### Band gap and electron affinity of films that contain indium

We calculated band gap and electron affinity for 10 films that contain indium with PBE, using VASP, and put the results in the table below.

```
crystal          crystal structure                     film  band gap (eV)  electron affinity (eV)
NaInF4(11-20)                 R-3m                    7.8 Å           4.09                     4.0
Ga3InSb4(11-20)                R3m                   11.2 Å           0.44                     4.1
GaIn3O6(0001)                    –  10 Å, Ga at the surface           1.61                     5.4
AlInSbAs(11-20)               P3m1                   15.3 Å           0.56                     4.3
In3SbAs2(110)                    –  13 Å, Sb at the surface           0.26                     4.3
GaIn3N4(010)                    Cm                    5.2 Å           0.42                     4.8
Sc4InN5(100)                  I4/m                    3.6 Å           0.89                     3.0
InHO2(100)                  Pmn2_1                    6.7 Å           1.58                     5.1
SrIn2As2(11-20)           P6_3/mmc                    4.3 Å           0.61                     3.1
In2PN(11-20)                  P3m1                    3.9 Å           1.51                     3.8
```

As far as this table goes, electron affinity and band gap look unrelated. If you split off the 3 crystals that contain gallium, their average electron affinity is 4.8 eV, compared with 3.9 eV for the others. Of all the crystals listed, GaIn3O6(0001) comes out with the largest electron affinity, 5.4 eV, while Sc4InN5(100) has the smallest, 3.0 eV.